Computed mean nearest-neighbour distance and lattice parameter c for crystals of space group Pnma that contain arsenic

Below, 6 crystals of space group Pnma that contain arsenic are listed together with their mean nearest-neighbour distance and lattice parameter c. All values were computed in the chgnet package with CHGNet 0.3.0.

```
crystal,mean nearest-neighbour distance (Å),c (Å)
CrAs,2.44,6.12
LiFeAsO4,1.84,4.96
MnCuAs,2.46,7.42
LiMnAsO4,1.85,4.97
FeAs,2.35,6.06
MoAs,2.55,6.54
```

- Among these crystals, MnCuAs has the largest lattice parameter c (7.42 Å) and LiFeAsO4 the smallest lattice parameter c (4.96 Å).
- Lattice parameter c and mean nearest-neighbour distance are positively correlated in this set: crystals whose lattice parameter c is larger mostly have a larger mean nearest-neighbour distance.
- One exception concerns MnCuAs and MoAs. The lattice parameter c is larger for MnCuAs (7.42 Å) than for MoAs (6.54 Å), whereas the mean nearest-neighbour distance is smaller for MnCuAs (2.46 Å) than for MoAs (2.55 Å).